What we had here were 12 crystals that contain antimony, and for each of them we calculated the effective electron mass, formation energy, mean nearest-neighbour distance and minimum direct gap with r2SCAN, using VASP.

| crystal | structure | electron mass (mₑ) | formation energy (eV/atom) | mean nearest-neighbour distance (Å) | minimum direct gap (eV) |
|---|---|---|---|---|---|
| AlGa3SbAs3 | Cm | 0.075 | -0.4094 | 2.475 | 0.80 |
| Al3InSb2P2 | R3m | 0.142 | -0.3717 | 2.484 | 0.86 |
| Tl3SbBr6 | Fm-3m | 0.185 | -0.8836 | 3.075 | 1.09 |
| Al4GaSb2As3 | I-4m2 | 0.185 | -0.4428 | 2.527 | 1.05 |
| LiSbSe2 | R-3m | 0.204 | -0.7119 | 2.831 | 0.91 |
| Al5Sb3Te3 | Pmm2 | 0.214 | -0.3821 | 2.631 | 1.26 |
| GaSbO4 | C2/m | 0.255 | -1.7224 | 1.903 | 2.24 |
| Cd4Sb6ICl | C2 | 0.269 | -0.3283 | 2.782 | 1.45 |
| Li2BiSbO4 | Pmma | 0.292 | -1.5661 | 2.139 | 1.06 |
| Al7Sb2P5 | R3m | 0.340 | -0.5298 | 2.406 | 1.09 |
| InSbO4 | P3_121 | 0.344 | -1.3964 | 1.911 | 2.36 |
| PbSbAsO6 | P312 | 0.378 | -1.5206 | 1.947 | 3.05 |

There was a rough trend: a larger minimum direct gap tended to come with a larger effective electron mass. An exception we marked was Al5Sb3Te3. Its minimum direct gap of 1.26 eV was larger than the 1.06 eV of Li2BiSbO4, but its effective electron mass of 0.214 mₑ came out smaller than the 0.292 mₑ of Li2BiSbO4.

PbSbAsO6 stood out with the largest effective electron mass of the set, 0.378 mₑ, and AlGa3SbAs3 with the smallest effective electron mass, 0.075 mₑ. Averaged over the 4 crystals that contain oxygen, the effective electron mass came to 0.317 mₑ, and over the rest to 0.202 mₑ.